Calculated with r2SCAN in VASP, the band gap and volume per atom of 14 crystals of space group I-42m that contain sulfur are listed here. The mean atomic mass column follows directly from each formula.

```json
[
  {"crystal": "ZnGa2S4", "band gap (eV)": 2.50, "volume per atom (Å³)": 20.742, "mean atomic mass (u)": 47.6},
  {"crystal": "Mg2AlAgS4", "band gap (eV)": 2.95, "volume per atom (Å³)": 21.879, "mean atomic mass (u)": 39.0},
  {"crystal": "ZnAg2GeS4", "band gap (eV)": 1.00, "volume per atom (Å³)": 21.415, "mean atomic mass (u)": 60.2},
  {"crystal": "GaAgHg2S4", "band gap (eV)": 0.52, "volume per atom (Å³)": 23.770, "mean atomic mass (u)": 88.4},
  {"crystal": "Cu3SbS4", "band gap (eV)": 0.00, "volume per atom (Å³)": 19.361, "mean atomic mass (u)": 55.1},
  {"crystal": "ZnAg2SnS4", "band gap (eV)": 0.67, "volume per atom (Å³)": 22.876, "mean atomic mass (u)": 66.0},
  {"crystal": "GaIn3S4", "band gap (eV)": 0.38, "volume per atom (Å³)": 24.548, "mean atomic mass (u)": 67.8},
  {"crystal": "ZnAg2SiS4", "band gap (eV)": 1.66, "volume per atom (Å³)": 20.725, "mean atomic mass (u)": 54.7},
  {"crystal": "Mg2GaAgS4", "band gap (eV)": 2.62, "volume per atom (Å³)": 22.037, "mean atomic mass (u)": 44.3},
  {"crystal": "CdAu2SnS4", "band gap (eV)": 0.00, "volume per atom (Å³)": 24.143, "mean atomic mass (u)": 94.2},
  {"crystal": "ScGaAg2S4", "band gap (eV)": 1.72, "volume per atom (Å³)": 22.795, "mean atomic mass (u)": 57.3},
  {"crystal": "ZnAg2PbS4", "band gap (eV)": 0.00, "volume per atom (Å³)": 23.632, "mean atomic mass (u)": 77.1},
  {"crystal": "HfSn3S8", "band gap (eV)": 0.00, "volume per atom (Å³)": 21.779, "mean atomic mass (u)": 65.9},
  {"crystal": "AlAgHg2S4", "band gap (eV)": 0.85, "volume per atom (Å³)": 23.564, "mean atomic mass (u)": 83.0}
]
```

Mean atomic mass and band gap tend to move in opposite directions in this table. AlAgHg2S4 and Cu3SbS4 go against this tendency. The mean atomic mass of AlAgHg2S4 is 83.0 u and that of Cu3SbS4 is 55.1 u, but the band gap of AlAgHg2S4, 0.85 eV, is larger than that of Cu3SbS4, 0.00 eV. For ZnAg2SiS4 1.66 eV, ZnAg2GeS4 1.00 eV, ZnAg2SnS4 0.67 eV, ZnAg2PbS4 0.00 eV, which differ only in one element from the same group, the band gap falls steadily.